Tungsten-doped crystals: distance to the site's neighbours and substitution energy

For 18 tungsten-doped crystals we computed the distance to the site's neighbours and substitution energy with PET-OMAD-S in UPET, and the results are collected in the table.

| crystal | crystal structure | defect | mean distance to neighbours (Å) | substitution energy (eV) |
|---|---|---|---|---|
| IrO2 | P4_2/mnm | W-doped, cell of 24 atoms | 1.95 | -3.4 |
| ZrHfV4 | F-43m | W-doped, cell of 24 atoms | 2.96 | -0.1 |
| TiMoN2 | P-6 | W-doped, cell of 36 atoms | 2.10 | 0.2 |
| ZrCr2 | cubic Laves | W-doped, cell of 24 atoms | 2.90 | 0.4 |
| Ti5Si3 | P6_3/mcm | W-doped, cell of 32 atoms | 2.59 | 0.6 |
| TaNbCN | Pmm2 | W-doped, cell of 32 atoms | 2.19 | 0.6 |
| Cu3BiSe4 | I-42m | W-doped, cell of 32 atoms | 2.38 | 0.8 |
| TiTaSi4 | Amm2 | W-doped, cell of 30 atoms | 2.67 | 1.1 |
| ScTaC2 | R-3m | W-doped, cell of 28 atoms | 2.18 | 1.1 |
| CoSi2 | fluorite | W-doped, cell of 24 atoms | 2.33 | 1.1 |
| KNbO3 | Amm2 | W-doped, cell of 30 atoms | 1.94 | 1.8 |
| NbMoN2 | P-6m2 | W-doped, cell of 32 atoms | 2.16 | 1.8 |
| Ba2Nb5O9 | P4/mmm | W-doped, cell of 32 atoms | 2.06 | 1.9 |
| ZrAl3 | I4/mmm | W-doped, cell of 32 atoms | 2.83 | 2.1 |
| ZrB2 | P6/mmm | W-doped, cell of 24 atoms | 2.48 | 2.4 |
| Ti2Pd3Si2 | R3m | W-doped, cell of 28 atoms | 2.93 | 2.7 |
| Hf2CN | R-3m | W-doped, cell of 28 atoms | 2.26 | 3.0 |
| ZrHf2TiN4 | P2/m | W-doped, cell of 32 atoms | 2.24 | 3.7 |

We looked for a trend between the distance to the site's neighbours and the substitution energy here and found none worth stating. For W-doped IrO2 the distance to the site's neighbours is 1.95 Å, for W-doped KNbO3 it is 1.94 Å, almost the same. Their substitution energy, on the other hand, is -3.4 eV and 1.8 eV.

The defect energies are for neutral defects, with atoms exchanged with the pure elements.